For 8 crystals that contain selenium, the minimum direct gap, formation energy and mean nearest-neighbour distance were calculated with LDA using CP2K, and the results are given below.

| crystal | structure | minimum direct gap (eV) | formation energy (eV/atom) | mean nearest-neighbour distance (Å) |
|---|---|---|---|---|
| LaYSe3 | P3m1 | 1.465 | −1.863 | 2.8698 |
| Hg2Pb2Te3Se | Pm | 0.278 | −0.221 | 2.8082 |
| ZnPb5SeS5 | P2 | 0.725 | −0.522 | 2.6293 |
| Cd4Se3S | Cm | 0.494 | −0.560 | 2.5664 |
| Cd5PbSe3S3 | Cm | 1.098 | −0.528 | 2.5535 |
| Mg3Se2S | Imm2 | 2.446 | −1.258 | 2.4853 |
| Al2CuPSe2 | I-4m2 | 0.934 | −0.630 | 2.3582 |
| Sc2SeO2 | I4/mmm | 1.991 | −3.203 | 2.2467 |

- Crystals with a larger minimum direct gap mostly had a lower formation energy.
- ZnPb5SeS5 and Cd4Se3S did not follow this tendency. ZnPb5SeS5 had the larger minimum direct gap of the two (0.725 eV against 0.494 eV), but its formation energy of −0.522 eV/atom was higher than the −0.560 eV/atom of Cd4Se3S.
- Of the entries, 3 contain lead. Their mean formation energy was −0.424 eV/atom, compared with −1.503 eV/atom for the others.
- The calculated formation energy was highest for Hg2Pb2Te3Se (−0.221 eV/atom) and lowest for Sc2SeO2 (−3.203 eV/atom).